Table of change in volume per atom and substitution energy for point defects in crystals that contain germanium

The table lists the change in volume per atom and substitution energy of 8 point defects in crystals that contain germanium, calculated with LDA in the unnamed plane-wave code.

```json
[
  {"crystal": "BaGe", "crystal structure": "Cmcm", "defect": "Ca-doped, cell of 32 atoms", "change in volume (%)": -1.322, "substitution energy (eV)": 0.11},
  {"crystal": "Pt2SiGe", "crystal structure": "Pmc2_1", "defect": "Ga-doped, cell of 32 atoms", "change in volume (%)": -0.283, "substitution energy (eV)": -0.72},
  {"crystal": "Si4GeSn3", "crystal structure": "P-43m", "defect": "As-doped, cell of 32 atoms", "change in volume (%)": 0.476, "substitution energy (eV)": 0.68},
  {"crystal": "Si7Ge3", "crystal structure": "Cm", "defect": "Al-doped, cell of 30 atoms", "change in volume (%)": 0.875, "substitution energy (eV)": 0.77},
  {"crystal": "ZnCu2GeSe4", "crystal structure": "I-4", "defect": "Pt-doped, cell of 32 atoms", "change in volume (%)": 0.933, "substitution energy (eV)": 1.16},
  {"crystal": "SiGe9", "crystal structure": "R3m", "defect": "In-doped, cell of 40 atoms", "change in volume (%)": 1.112, "substitution energy (eV)": 0.80},
  {"crystal": "Ni2Ge", "crystal structure": "P6_3/mmc", "defect": "Pd-doped, cell of 36 atoms", "change in volume (%)": 1.452, "substitution energy (eV)": 0.37},
  {"crystal": "Si3Ge3N8", "crystal structure": "Imm2", "defect": "In-doped, cell of 28 atoms", "change in volume (%)": 3.497, "substitution energy (eV)": 2.94}
]
```

Of the crystals listed, In-doped Si3Ge3N8 has the highest substitution energy (2.94 eV) and Ga-doped Pt2SiGe the lowest (−0.72 eV). The substitution energy and the change in volume per atom tend to rise together: a higher substitution energy usually comes with a larger change in volume per atom. Al-doped Si7Ge3 does not follow this tendency: its substitution energy is higher than that of Pd-doped Ni2Ge (0.77 eV compared with 0.37 eV), yet its change in volume per atom is smaller (0.875 % compared with 1.452 %). Energies of the neutral defects are referenced to the pure elements, with which atoms are exchanged.